### Band gaps of crystals of space group I4_1/amd

Calculation setup: PBE, code FLEUR MaX-R8.1. The table gives band gaps for 11 crystals of space group I4_1/amd. Mean atomic mass is fixed by composition and is listed for reference, not as a result.

```
crystal  band gap (eV)  mean atomic mass (u)
ZrSiO4           4.586                  30.6
NaLaO2           3.112                  48.5
ZnCr2O4          1.359                  33.3
HfS2             0.665                  80.9
ZrS2             0.389                  51.8
ScAgSe2          0.278                  77.7
NiCu             0.000                  61.1
ZrHfN2           0.000                  74.4
Sn               0.000                 118.7
In               0.000                 114.8
NiPt             0.000                 126.9
```

For the 3 entries that contain oxygen, the average band gap comes to 3.019 eV, and for the remainder to 0.167 eV. Sorting by band gap roughly reverses the order by mean atomic mass, with a larger band gap usually meaning a lower mean atomic mass. Compare HfS2 with NiCu: band gap 0.665 eV against 0.000 eV, so HfS2 has the larger band gap. Its mean atomic mass, 80.9 u, is still higher than the 61.1 u of NiCu.